**Computed minimum direct gaps for a set of crystals of space group P-3m1**

For 6 crystals of space group P-3m1, the minimum direct gaps were calculated with r2SCAN. The program used was VASP 6.6.1. The table below shows the results. Before these calculations, the structures had been relaxed with rev-vdW-DF2, which is a different method. The column with the mean atomic mass was not calculated. It is obtained from the formula of each crystal.

| crystal | minimum direct gap (eV) | mean atomic mass (u) |
|---|---|---|
| Ga2Ge2O5 | 1.25 | 40.5 |
| Sn5Se6S4 | 1.05 | 79.7 |
| Sc2Ge2S5 | 1.11 | 43.9 |
| ZrSn2S6 | 1.83 | 57.9 |
| Ge2As2Te5 | 0.35 | 103.7 |
| Si3H | 1.68 | 21.3 |

- As a rule of thumb for this table, the higher the mean atomic mass, the smaller the minimum direct gap. Not every pair of crystals follows it.
- The tendency does not hold for ZrSn2S6 and Ga2Ge2O5. For ZrSn2S6, the mean atomic mass is 57.9 u and the minimum direct gap is 1.83 eV. For Ga2Ge2O5, they are 40.5 u and 1.25 eV. So ZrSn2S6 has the higher mean atomic mass but the larger minimum direct gap.
- Of all crystals in the table, ZrSn2S6 has the largest minimum direct gap and Ge2As2Te5 the smallest.